Fermi velocity, density and volume per atom of crystals of two elements

Below are 11 crystals of two elements with their Fermi velocity, density and volume per atom. The values come from calculations with RPBE, run in the unnamed code.

\begin{tabular}{lrrrr}
\hline
crystal & structure & mean Fermi velocity (×10⁵ m/s) & density (g/cm³) & volume per atom (Å³) \\
\hline
TaN & rock salt & 9.31 & 14.8 & 10.94 \\
HfN & rock salt & 10.46 & 13.4 & 11.97 \\
CoMo & R-3m & 3.94 & 9.4 & 13.65 \\
CoMo & CsCl type & 3.73 & 9.3 & 13.82 \\
CoTe & NiAs type & 3.34 & 8.6 & 18.01 \\
NbN & rock salt & 8.00 & 8.1 & 10.96 \\
ZrN & rock salt & 9.84 & 7.1 & 12.31 \\
CdTe & NiAs type & 4.18 & 6.6 & 30.31 \\
NiSi2 & fluorite & 6.91 & 4.6 & 13.70 \\
TiAl & P4/nmm & 3.16 & 3.7 & 16.94 \\
TiSi2 & fluorite & 3.78 & 3.2 & 17.96 \\
\hline
\end{tabular}

The largest value of the volume per atom is 30.31 Å³, for CdTe. The smallest is 10.94 Å³, for TaN. Crystals with a larger volume per atom mostly have a lower Fermi velocity. The tendency does not hold for CdTe and CoMo (CsCl type). The volume per atom of CdTe is larger (30.31 Å³, against 13.82 Å³ for CoMo (CsCl type)). Its Fermi velocity is higher (4.18 ×10⁵ m/s, against 3.73 ×10⁵ m/s). Split the table into the 4 crystals that contain nitrogen and the rest. The mean volume per atom is 11.54 Å³ for the first group and 17.77 Å³ for the second. CoMo (R-3m) and NiSi2 are close in volume per atom (13.65 Å³ and 13.70 Å³). They are far apart in Fermi velocity (3.94 ×10⁵ m/s and 6.91 ×10⁵ m/s).

RPBE tends to overestimate volumes slightly. This makes densities slightly too low.